The unnamed code was used with PBE for all entries. The table holds defect formation energy, maximum shift of a host atom and gap between filled and empty levels. It covers 10 point defects in crystals that contain bromine.

| crystal | crystal structure | defect | defect formation energy (eV) | max. shift of a host atom (Å) | gap between filled and empty levels (eV) |
|---|---|---|---|---|---|
| RbTl5BrCl5 | Pmmm | Br-on-Cl antisite (site 1 of 3), cell of 24 atoms | 0.224 | 0.1 | 2.582 |
| CsCu2Br3 | Cmcm | Cu-on-Br antisite (4-fold site), cell of 24 atoms | 2.635 | 0.5 | 1.895 |
| TlBr | rock salt | H interstitial, cell of 33 atoms | 2.221 | 0.1 | 1.183 |
| KBrO3 | R3m | Br interstitial, cell of 46 atoms | 1.619 | 1.3 | 0.800 |
| MoPBr | – | P-on-Br antisite, sheet, cell of 36 atoms | −0.088 | 0.1 | 0.054 |
| Ag4Br3Cl | Pm-3m | Br interstitial, cell of 33 atoms | 0.877 | 1.0 | 0.000 |
| TaAsBr | – | As vacancy, sheet, cell of 35 atoms | 1.218 | 0.4 | 0.000 |
| LiBr | rock salt | Li vacancy, cell of 53 atoms | 0.761 | 0.1 | 0.000 |
| CsKPdBr4 | Pmmm | K vacancy, cell of 27 atoms | 4.128 | 0.1 | 0.000 |
| Ag3IBr2 | P-3m1 | I vacancy, cell of 23 atoms | 2.198 | 0.4 | 0.000 |

Sort the crystals by maximum shift of a host atom. The gap between filled and empty levels then shows no clear order.

Each defect is neutral. The energies assume that atoms go to or come from the pure elements.